Computed volume per atom, density and Fermi velocity of crystals of three elements

The table below lists the volume per atom, density and Fermi velocity of 7 crystals of three elements, all calculated with SCAN in VASP 6.6.1.

| crystal | structure | volume per atom (Å³) | density (g/cm³) | mean Fermi velocity (×10⁵ m/s) |
|---|---|---|---|---|
| TiIr2W | P4/mmm | 14.50 | 17.64 | 4.97 |
| TaCo2Ru | P4/mmm | 12.51 | 13.27 | 3.53 |
| TaNbC | P3m1 | 13.81 | 11.46 | 4.03 |
| LiGa2Pt | Heusler | 13.71 | 10.34 | 10.46 |
| ZrHfSi2 | P4/mmm | 19.11 | 7.08 | 4.11 |
| EuSiN2 | P3m1 | 13.47 | 6.41 | 1.28 |
| CaCuO2 | P4/mmm | 11.65 | 4.83 | 6.87 |

We could not find any clear connection between the volume per atom and the Fermi velocity in these crystals. Although the volume per atom of LiGa2Pt (13.71 Å³) is almost equal to that of EuSiN2 (13.47 Å³), the two crystals differ markedly in Fermi velocity: 10.46 ×10⁵ m/s against 1.28 ×10⁵ m/s.